The table below lists the density and mean nearest-neighbour distance of 12 crystals that contain carbon, calculated with PBE in SIESTA 5.4.2. From the formula alone follows the mean atomic mass, so this column is not a calculated result.

```
crystal            density (g/cm³)  mean nearest-neighbour distance (Å)  mean atomic mass (u)
NaLi3C4 (Pmm2)                 1.4                                1.801                 11.48
SiC (R3m)                      3.1                                1.904                 20.05
ScC2 (P6/mmm)                  4.5                                1.902                 22.99
Si3GeC2 (P6_3mc)               3.7                                1.992                 30.15
NbSiC2 (P3m1)                  4.8                                1.973                 36.25
Cr8CN3 (C222)                  6.7                                1.918                 39.17
Zr2CN (Pmmn)                   6.8                                2.311                 52.12
Hf3Nb5C5N3 (Amm2)              9.9                                2.233                 68.88
ScRu3C (Pm-3m)                 8.8                                2.210                 72.04
Zr4As4C (I4/mmm)               4.7                                2.534                 75.18
ZrHfSiC (P4/mmm)               7.9                                2.525                 77.45
TaC (P-62m)                   13.1                                2.168                 96.48
```

The mean nearest-neighbour distance ranges from 1.801 Å for NaLi3C4 to 2.534 Å for Zr4As4C. On the whole, the mean atomic mass follows the mean nearest-neighbour distance, with a larger mean nearest-neighbour distance usually accompanied by a higher mean atomic mass. This does not hold for Zr2CN and TaC. The mean nearest-neighbour distance of Zr2CN is larger (2.311 Å against 2.168 Å), while its mean atomic mass is lower (52.12 u against 96.48 u).